Using CP2K 2026.2 with revPBE+D3(BJ), we calculated the ionisation energy and minimum direct gap for 7 films that contain nitrogen. The table shows what came out. The geometries were not relaxed in this step, but earlier with PBEsol.

| crystal | crystal structure | film | ionisation energy (eV) | minimum direct gap (eV) |
|---|---|---|---|---|
| Ga2InN3(100) | Cmc2_1 | 5.0 Å | 5.84 | 1.3 |
| GaN(10-10) | wurtzite | 11.0 Å | 5.57 | 1.7 |
| ZnSiN2(11-20) | P3m1 | 4.6 Å | 5.44 | 1.2 |
| ZnGeN2(100) | Pna2_1 | 13.6 Å | 5.34 | 1.1 |
| GaIn3AsN3(11-20) | P3m1 | 3.6 Å | 5.29 | 1.5 |
| AlIn2BN4(100) | I-4 | 11.4 Å | 4.89 | 0.5 |
| Li2SnN2(11-20) | P-3m1 | 8.1 Å | 4.12 | 0.7 |

The minimum direct gap and the ionisation energy mostly rise together here. Not every pair fits. GaIn3AsN3(11-20) has a minimum direct gap of 1.5 eV and ZnSiN2(11-20) one of 1.2 eV, so the minimum direct gap of GaIn3AsN3(11-20) is larger, but the ionisation energy of GaIn3AsN3(11-20) is lower: 5.29 eV, compared with 5.44 eV for ZnSiN2(11-20). The highest ionisation energy belongs to Ga2InN3(100) (5.84 eV). The lowest ionisation energy belongs to Li2SnN2(11-20) (4.12 eV).